**Results for crystals of space group P4/mmm: lattice parameter a and density**

Below are the lattice parameter a and density of 11 crystals of space group P4/mmm, all calculated with vdW-DF in SIESTA 5.4.2.

| crystal | a (Å) | density (g/cm³) |
|---|---|---|
| LiMgH2 | 3.82 | 1.11 |
| CaF2 | 3.76 | 3.01 |
| Li2TiMoO6 | 3.89 | 3.57 |
| Ca2ScNbO6 | 4.05 | 3.88 |
| Ba2ZrTiO6 | 4.19 | 5.81 |
| Mn2Cr2C | 3.77 | 6.88 |
| ZrNbC2 | 3.28 | 6.94 |
| HfTiN2 | 3.16 | 9.47 |
| TaAl | 2.85 | 10.00 |
| ZrHfN2 | 3.27 | 10.03 |
| HfNbC2 | 3.26 | 10.03 |

- Take CaF2 and Mn2Cr2C. Their lattice parameter a is almost equal (3.76 Å against 3.77 Å), while their density differs clearly (3.01 g/cm³ against 6.88 g/cm³).
- There is a tendency for a larger lattice parameter a to come with a lower density.
- Against this, Ba2ZrTiO6 has a larger lattice parameter a than LiMgH2 (4.19 Å against 3.82 Å), while its density is higher: 5.81 g/cm³ against 1.11 g/cm³.
- Likewise, Ca2ScNbO6 has a larger lattice parameter a than CaF2, 4.05 Å against 3.76 Å, but a higher density, 3.88 g/cm³ against 3.01 g/cm³.
- The 3 crystals that contain hafnium have a mean density of 9.84 g/cm³, and the others one of 5.15 g/cm³.